For this table I ran CP2K with PBE+D4 on 10 crystals of three elements and took their effective electron mass and effective hole mass from the output. Unlike the other columns, the mean atomic mass needs no calculation. The formula determines it.

| crystal | structure | electron mass (mₑ) | mean atomic mass (u) | hole mass (mₑ) |
|---|---|---|---|---|
| Ba2SrCl6 | P-62m | 0.571 | 63.9 | 1.300 |
| SbPO4 | P2_1/m | 1.150 | 36.1 | 0.812 |
| CsRbH2 | P4/mmm | 0.479 | 55.1 | 0.698 |
| La2Se2S | P-6m2 | 0.674 | 93.6 | 0.365 |
| MgZnSe2 | Cm | 0.137 | 61.9 | 0.355 |
| Al2SbAs | Pmn2_1 | 0.363 | 62.7 | 0.336 |
| Ga4AsP3 | P-43m | 0.163 | 55.8 | 0.175 |
| Cd4Se3S | P-43m | 0.066 | 89.8 | 0.175 |
| In2SeS | P-3m1 | 0.093 | 85.2 | 0.165 |
| In2SeS | P-6m2 | 0.086 | 85.2 | 0.141 |

I get the largest effective hole mass for Ba2SrCl6 (1.300 mₑ) and the smallest effective hole mass for In2SeS (P-6m2) (0.141 mₑ). I see a general trend: a larger effective hole mass usually comes with a larger effective electron mass. Compare Cd4Se3S with In2SeS (P-3m1). The effective hole mass of Cd4Se3S is 0.175 mₑ, that of In2SeS (P-3m1) 0.165 mₑ, but the effective electron mass of Cd4Se3S, 0.066 mₑ, is smaller than that of In2SeS (P-3m1), 0.093 mₑ. Split by whether they contain selenium, the crystals give mean effective hole masses of 0.240 mₑ (those 5) and 0.664 mₑ (the rest).